# The volume per atom and net spin moment per atom of crystals of space group P-1

The table below lists the volume per atom and net spin moment per atom of 10 crystals of space group P-1, all calculated with PBE+U in VASP 6.6.1.

| crystal | volume per atom (Å³) | net moment per atom (μB) |
|---|---|---|
| RbKCo2O4 | 18.0 | 0.000 |
| Ba3V2P4O18 | 14.7 | 0.000 |
| Mn2Cd3O5 | 12.8 | 0.000 |
| VPb2O2F5 | 15.3 | 0.000 |
| KMnB3O6 | 13.7 | 0.000 |
| Sr4VMo2O12 | 12.9 | 0.053 |
| Li3Ni4SnO8 | 9.5 | 0.062 |
| KGa3NiO6 | 17.4 | 0.182 |
| Li4CoRh3O8 | 9.6 | 0.250 |
| BaMn2Ge2O8 | 15.9 | 0.615 |

The net spin moment per atom does not follow the volume per atom in any obvious way across this set of crystals.